# Calculated band gaps of crystals that contain scandium

We calculate the band gaps of 10 crystals that contain scandium with MS2 in GPAW, and the following table reports the results. A relaxation with PBEsol precedes these calculations and fixes the crystal structures. The mean atomic mass does not come from the calculations. It follows directly from the formula.

| crystal | structure | mean atomic mass (u) | band gap (eV) |
|---|---|---|---|
| ScGaO3 | R32 | 32.54 | 4.20 |
| YScO3 | P3m1 | 36.37 | 4.10 |
| Sc2O3 | P-3m1 | 27.58 | 3.94 |
| LaScO3 | P3m1 | 46.37 | 3.92 |
| CuScO2 | P6_3/mmc | 35.12 | 2.30 |
| ScGaN2 | R-3m | 35.67 | 1.78 |
| ScInCu2O4 | C2/m | 43.86 | 1.16 |
| YSc2In3N6 | C2/m | 50.61 | 0.30 |
| ScNiBi | half-Heusler | 104.21 | 0.16 |
| ScInAu2 | Heusler | 138.43 | 0.00 |

On the whole, the band gap falls as the mean atomic mass rises, although the trend admits exceptions. Compare YScO3 with CuScO2. The mean atomic mass of YScO3 is higher (36.37 u against 35.12 u), while its band gap is larger (4.10 eV against 2.30 eV). A comparison of LaScO3 with ScGaN2 gives one more exception. The mean atomic mass is higher for LaScO3 (46.37 u) than for ScGaN2 (35.67 u), but the band gap is larger for LaScO3 (3.92 eV) than for ScGaN2 (1.78 eV).